### Films with (010) faces that contain arsenic: electron affinity and surface energy

All 13 films with (010) faces that contain arsenic in the table were run with r2SCAN in the unnamed code, and the columns give electron affinity and surface energy.

| crystal | crystal structure | film | electron affinity (eV) | surface energy (J/m²) |
|---|---|---|---|---|
| GaIn4Sb3As2(010) | Cm | 8.9 Å | 3.75 | 0.44 |
| Ba2ZnAsN(010) | P2_1/m | 4.1 Å | 1.24 | 0.55 |
| Ga3In3Sb2As4(010) | Cm | 19.2 Å | 4.19 | 0.58 |
| GaIn4As5(010) | Imm2 | 10.8 Å | 4.15 | 0.59 |
| Al4GaAs5(010) | Cm | 4.0 Å | 3.61 | 0.66 |
| ZnSnAsP(010) | Cc | 8.1 Å | 4.42 | 0.72 |
| Al3Ga3Sb2As4(010) | Cm | 6.3 Å | 4.74 | 0.80 |
| AlGa3As2P2(010) | Cm | 7.9 Å | 4.06 | 0.83 |
| Al6As5P(010) | Cm | 18.1 Å | 4.32 | 0.87 |
| Al2Ga2AsP3(010) | Cm | 5.9 Å | 4.97 | 0.98 |
| RuAs2(010) | Pnnm | 6.2 Å | 4.85 | 1.37 |
| Nb4As3P(010) | Cm | 3.4 Å | 4.78 | 1.85 |
| Nb2AsP(010) | Imm2 | 3.4 Å | 4.78 | 1.89 |

Nb2AsP(010) has the highest surface energy here (1.89 J/m²), and GaIn4Sb3As2(010) the lowest (0.44 J/m²). By and large, the surface energy is higher for crystals whose electron affinity is larger. Not every crystal follows the trend. For Al2Ga2AsP3(010) the electron affinity is 4.97 eV, larger than the 4.78 eV of Nb2AsP(010), and still its surface energy (0.98 J/m²) is lower than that of Nb2AsP(010) (1.89 J/m²).